### Calculated values of longitudinal speed of sound, density and transverse speed of sound for crystals of space group R3

We calculated the longitudinal speed of sound, density and transverse speed of sound of 6 crystals of space group R3 with r2SCAN, running VASP 6.6.1, and the values are set out in the table below.

```
crystal    longitudinal speed of sound (km/s)  density (g/cm³)  transverse speed of sound (km/s)
AlGa3O6                                   8.2             5.88                             4.480
Al3GaO6                                   9.8             4.67                             5.638
Cd6Se5S                                   3.7             5.38                             1.679
ScAlGa2O6                                 8.4             5.15                             4.483
Co3IrSi4                                  6.7             8.82                             3.513
Hg6Se5S                                   3.0             7.76                             1.312
```

The density ranged from 4.67 g/cm³ for Al3GaO6 to 8.82 g/cm³ for Co3IrSi4. In most cases, a crystal with a higher density than another had a lower longitudinal speed of sound. This did not hold for AlGa3O6 and Cd6Se5S. The density of AlGa3O6 was higher (5.88 g/cm³ against 5.38 g/cm³), while its longitudinal speed of sound was higher (8.2 km/s against 3.7 km/s).